Computed density of states near the Fermi level, maximum atomic spin moment, work function and surface energy of films that contain nickel

Here is a table of 7 films that contain nickel with their density of states near the Fermi level, maximum atomic spin moment, work function and surface energy, all calculated with PBE in GPAW.

| crystal | crystal structure | film | DOS within 0.2 eV of the Fermi level (states/eV per atom) | max. spin moment of an atom (μB) | work function (eV) | surface energy (J/m²) |
|---|---|---|---|---|---|---|
| FeNi(001) | P2/m | 6.2 Å | 0.91 | 2.79 | 4.835 | 1.969 |
| NiO(001) | rock salt | 6.3 Å | 0.82 | 1.33 | 4.345 | 0.643 |
| Ni2AuIr(110) | Pmmm | 8.7 Å | 1.46 | 0.53 | 5.219 | 1.534 |
| NiPt(110) | P4/mmm | 5.8 Å | 1.66 | 0.89 | 5.256 | 2.044 |
| Fe4CoNi2(0001) | R-3m | 5.7 Å | 1.04 | 3.00 | 3.728 | 2.094 |
| BaCoNiAs2(100) | I-4m2 | 6.1 Å | 0.56 | 0.00 | 3.454 | 0.790 |
| Fe2Ni(001) | I4/mmm | 5.5 Å | 1.03 | 2.81 | 4.677 | 2.493 |

If you compare maximum atomic spin moments and surface energies, the crystals with the larger maximum atomic spin moments mostly also have the higher surface energies. An example that does not fit is NiO(001) against Ni2AuIr(110): 1.33 μB against 0.53 μB in maximum atomic spin moment, but 0.643 J/m² against 1.534 J/m² in surface energy, so the surface energy of NiO(001) is lower. The highest surface energy in the table belongs to Fe2Ni(001) (2.493 J/m²), and the lowest to NiO(001) (0.643 J/m²).